Here we compare 8 crystals of space group P-3m1 in terms of their effective electron mass and minimum direct gap. The values were computed with PBE, using GPAW 26.7.0. Only the mean atomic mass is not a calculated quantity here. It is determined by the chemical formula.

```json
[
  {"crystal": "Ca2PbF6", "electron mass (mₑ)": 0.752, "minimum direct gap (eV)": 4.972, "mean atomic mass (u)": 45},
  {"crystal": "KAg3O2", "electron mass (mₑ)": 2.251, "minimum direct gap (eV)": 1.397, "mean atomic mass (u)": 66},
  {"crystal": "ScInF6", "electron mass (mₑ)": 0.607, "minimum direct gap (eV)": 4.148, "mean atomic mass (u)": 34},
  {"crystal": "SrCaMg2H8", "electron mass (mₑ)": 0.636, "minimum direct gap (eV)": 2.521, "mean atomic mass (u)": 15},
  {"crystal": "RbAg3O2", "electron mass (mₑ)": 1.648, "minimum direct gap (eV)": 1.407, "mean atomic mass (u)": 74},
  {"crystal": "Ba3Zr2SnO9", "electron mass (mₑ)": 0.823, "minimum direct gap (eV)": 4.050, "mean atomic mass (u)": 57},
  {"crystal": "CsAg3O2", "electron mass (mₑ)": 1.321, "minimum direct gap (eV)": 1.484, "mean atomic mass (u)": 81},
  {"crystal": "BaSr2MgGe2O8", "electron mass (mₑ)": 0.383, "minimum direct gap (eV)": 3.762, "mean atomic mass (u)": 44}
]
```

The effective electron mass and the mean atomic mass broadly go together: where the effective electron mass is larger, the mean atomic mass is usually higher as well. The tendency breaks down for KAg3O2 and CsAg3O2: KAg3O2 has the larger effective electron mass of the two (2.251 mₑ against 1.321 mₑ), yet its mean atomic mass (66 u) is lower than that of CsAg3O2 (81 u).